The table lists the density, band gap, volume per atom and maximum zone-centre phonon frequency without LO shift of 6 crystals of two elements. All values were calculated with MS2 in VASP.

| crystal | density (g/cm³) | band gap (eV) | volume per atom (Å³) | max. phonon at Γ, no LO shift (cm⁻¹) |
|---|---|---|---|---|
| CdS (zinc blende) | 4.72 | 1.437 | 25.400 | 229.7 |
| La2O3 (P-3m1) | 6.69 | 4.009 | 16.181 | 440.0 |
| HfN (rock salt) | 14.07 | 0.000 | 11.360 | 510.3 |
| SnO2 (rutile) | 6.88 | 1.393 | 12.122 | 761.1 |
| WB2 (P6/mmm) | 13.01 | 0.000 | 8.738 | 898.9 |
| SiO2 (rutile) | 4.27 | 6.184 | 7.792 | 949.2 |

Crystals with a larger band gap mostly have a lower density. There are exceptions. The tendency fails for La2O3 and CdS. Of the two, La2O3 has the larger band gap, with 4.009 eV against 1.437 eV. But the density of La2O3 is higher: 6.69 g/cm³ against 4.72 g/cm³. If only the 3 crystals that contain oxygen are counted, the mean band gap is 3.862 eV. The other crystals give a mean of 0.479 eV.